For 17 crystals that contain selenium we calculated effective electron mass and minimum direct gap with TASK, using GPAW, and collected the results in the table. The geometries were taken from an earlier relaxation with PBEsol.

| crystal | electron mass (mₑ) | minimum direct gap (eV) |
|---|---|---|
| BeSe (zinc blende) | 0.332 | 6.41 |
| Na2Se (antifluorite) | 0.333 | 4.61 |
| Mg4TeSe3 (P-43m) | 0.333 | 4.09 |
| BaSe (rock salt) | 0.410 | 3.55 |
| MgCdSeS (P3m1) | 0.253 | 3.35 |
| MgZn2Se3 (P3m1) | 0.190 | 3.18 |
| Zn4TeSe3 (P-43m) | 0.175 | 2.53 |
| Be2Cd2TeSe3 (P3m1) | 0.218 | 2.52 |
| NaInSe2 (R-3m) | 0.416 | 2.51 |
| Zn4Te2SeS (Amm2) | 0.211 | 2.26 |
| Cd6SeS5 (P3m1) | 0.202 | 2.23 |
| Pb2SeS (P3m1) | 0.275 | 2.18 |
| Zn6Te5Se (P3m1) | 0.219 | 2.02 |
| Zn2TeSe (P3m1) | 0.183 | 1.88 |
| Cd2HgSeS2 (Imm2) | 0.150 | 1.53 |
| Zn2HgTe2Se (I-4m2) | 0.106 | 1.32 |
| ZnHgSe2 (P3m1) | 0.096 | 1.01 |

In most pairs, the crystal with the larger minimum direct gap also has the larger effective electron mass. Compare MgZn2Se3 with Pb2SeS. With 3.18 eV, MgZn2Se3 has a larger minimum direct gap than Pb2SeS (2.18 eV), and still its effective electron mass of 0.190 mₑ is smaller than that of Pb2SeS, which is 0.275 mₑ. The largest effective electron mass in the table belongs to NaInSe2, at 0.416 mₑ. At the other end is ZnHgSe2, with 0.096 mₑ.